The table below lists the maximum atomic spin moment and maximum gap near the Fermi level of 7 point defects in crystals that contain germanium. All values were calculated with BLYP in SIESTA 5.4.2. Structural relaxation preceded these calculations and was done with r2SCAN.

```
crystal    crystal structure                                             defect  max. spin moment of an atom (μB)  max. gap near the Fermi level (eV)
Ge3N4                   P31c         Ge vacancy (site 1 of 2), cell of 27 atoms                             1.030                               1.035
Mg2TiGeO6                 R3  Ti-on-Mg antisite (site 2 of 2), cell of 40 atoms                             0.819                               2.919
MgGeN2                Pna2_1                          B-doped, cell of 32 atoms                             0.360                               2.824
ZnGeN2                Pna2_1                         Au-doped, cell of 32 atoms                             0.335                               1.126
SiGeN2O                   Cc                                             25% Ga                             0.281                               3.340
ZrHfGe2O8                I-4                                             25% Ga                             0.124                               3.936
La2MgGeO6                R-3                         Al-doped, cell of 40 atoms                             0.062                               4.332
```

Crystals with a larger maximum atomic spin moment tend to have a smaller maximum gap near the Fermi level. The tendency does not hold for the Ti-on-Mg antisite in Mg2TiGeO6 and Au-doped ZnGeN2: the Ti-on-Mg antisite in Mg2TiGeO6 has the larger maximum atomic spin moment, 0.819 μB against 0.335 μB, but a larger maximum gap near the Fermi level, 2.919 eV against 1.126 eV. The maximum atomic spin moment ranges from 0.062 μB for Al-doped La2MgGeO6 to 1.030 μB for the Ge vacancy in Ge3N4.